Crystals with the fluorite structure, calculated maximum zone-centre phonon frequency without LO shift, Fermi velocity and lattice parameter a

Calculated values of maximum zone-centre phonon frequency without LO shift, Fermi velocity and lattice parameter a for 13 crystals with the fluorite structure follow. Method: PBE. Program: SIESTA.

| crystal | max. phonon at Γ, no LO shift (cm⁻¹) | mean Fermi velocity (×10⁵ m/s) | a (Å) |
|---|---|---|---|
| CrH2 | 1351 | 3.21 | 4.12 |
| VH2 | 1351 | 3.38 | 4.21 |
| TiH2 | 1278 | 1.90 | 4.43 |
| NbH2 | 1269 | 5.38 | 4.56 |
| HfH2 | 1236 | 2.81 | 4.73 |
| LuH2 | 1183 | 7.23 | 5.01 |
| CoSi2 | 335 | 7.31 | 5.38 |
| NiSi2 | 317 | 7.03 | 5.47 |
| LaH2 | 946 | 5.20 | 5.66 |
| CuRu2 | 286 | 3.35 | 5.67 |
| NiAs2 | 166 | 5.47 | 5.90 |
| IrSn2 | 148 | 7.21 | 6.46 |
| PtSn2 | 132 | 9.07 | 6.59 |

The lattice parameter a of LaH2 (5.66 Å) nearly matches that of CuRu2 (5.67 Å), while the maximum zone-centre phonon frequency without LO shift differs clearly, 946 cm⁻¹ against 286 cm⁻¹. Crystals with a larger lattice parameter a mostly have a lower maximum zone-centre phonon frequency without LO shift. LaH2 and CoSi2 run against the tendency. LaH2 has the larger lattice parameter a, 5.66 Å against 5.38 Å, yet the higher maximum zone-centre phonon frequency without LO shift, 946 cm⁻¹ against 335 cm⁻¹. Averaged over the 7 crystals that contain hydrogen, the maximum zone-centre phonon frequency without LO shift is 1231 cm⁻¹. Over the others it is 231 cm⁻¹.